Crystals of space group R3m that contain carbon, calculated lattice parameter a and density of states near the Fermi level

The table lists lattice parameter a and density of states near the Fermi level for 11 crystals of space group R3m that contain carbon, calculated with rev-vdW-DF2 in VASP.

```
crystal      a (Å)  DOS within 0.2 eV of the Fermi level (states/eV per atom)
TiVC          3.00                                                       0.89
TiBeTeC       3.34                                                       0.69
NbSiC2        3.16                                                       0.55
TaSiSnC       3.08                                                       0.55
Hf2Si3Sn2C3   3.21                                                       0.49
NbGeSnC       3.25                                                       0.47
SiSn2C        3.62                                                       0.41
In4GeC2       3.58                                                       0.32
Si4Ge3SnC2    3.30                                                       0.25
Al4SnC2       3.26                                                       0.23
GePb4C3       3.89                                                       0.22
```

Crystals with a larger lattice parameter a mostly have a lower density of states near the Fermi level. One exception is TiBeTeC compared with Hf2Si3Sn2C3: its lattice parameter a is larger (3.34 Å against 3.21 Å), but its density of states near the Fermi level is higher (0.69 states/eV per atom against 0.49 states/eV per atom). The tendency also fails for SiSn2C and Al4SnC2. With lattice parameter a values of 3.62 Å and 3.26 Å, SiSn2C has the larger lattice parameter a, yet its density of states near the Fermi level, 0.41 states/eV per atom, is higher than that of Al4SnC2, 0.23 states/eV per atom. The lattice parameter a is largest for GePb4C3, at 3.89 Å, and smallest for TiVC, at 3.00 Å. The mean lattice parameter a is 3.50 Å for the 4 crystals that contain germanium and 3.24 Å for the remainder. Some of these crystals exist only on paper, and calculations of this kind cannot show which of them can be made.